Volume per atom and Fermi velocity for crystals of three elements

The values in the table are not measured but calculated: volume per atom and Fermi velocity for 11 crystals of three elements, obtained with PBE in SIESTA 5.4.2.

| crystal | structure | volume per atom (Å³) | mean Fermi velocity (×10⁵ m/s) |
|---|---|---|---|
| BaGaCu2 | R-3m | 23.271 | 5.85 |
| Mg2AgPd | P4/mmm | 17.538 | 9.96 |
| TiNbGe2 | Amm2 | 16.948 | 5.48 |
| TiTaW2 | Pmmm | 16.630 | 4.39 |
| AlRu2W | Heusler | 14.467 | 2.43 |
| NiPt2Ru | P4/mmm | 14.075 | 2.52 |
| Zn2CoMo | P4/mmm | 13.743 | 2.54 |
| NbWC | R3m | 13.363 | 4.90 |
| Ni2CuAg | Heusler | 12.952 | 1.85 |
| MnFeNi | P3m1 | 10.601 | 2.70 |
| Ni2HN | P-4m2 | 8.434 | 1.80 |

The volume per atom ranges from 8.434 Å³ for Ni2HN up to 23.271 Å³ for BaGaCu2. On the whole, a higher Fermi velocity goes with a larger volume per atom in this table. Check NbWC and AlRu2W for yourself. NbWC has the higher Fermi velocity (4.90 ×10⁵ m/s, against 2.43 ×10⁵ m/s for AlRu2W), yet its volume per atom (13.363 Å³) is smaller than that of AlRu2W (14.467 Å³). Likewise, MnFeNi and NiPt2Ru do not follow the tendency. For MnFeNi we find a Fermi velocity of 2.70 ×10⁵ m/s and a volume per atom of 10.601 Å³, for NiPt2Ru a Fermi velocity of 2.52 ×10⁵ m/s and a volume per atom of 14.075 Å³. So MnFeNi has the higher Fermi velocity, while its volume per atom is smaller. If we separate the 4 crystals that contain nickel from the rest, the mean volume per atom is 11.515 Å³ for the first group and 16.566 Å³ for the second.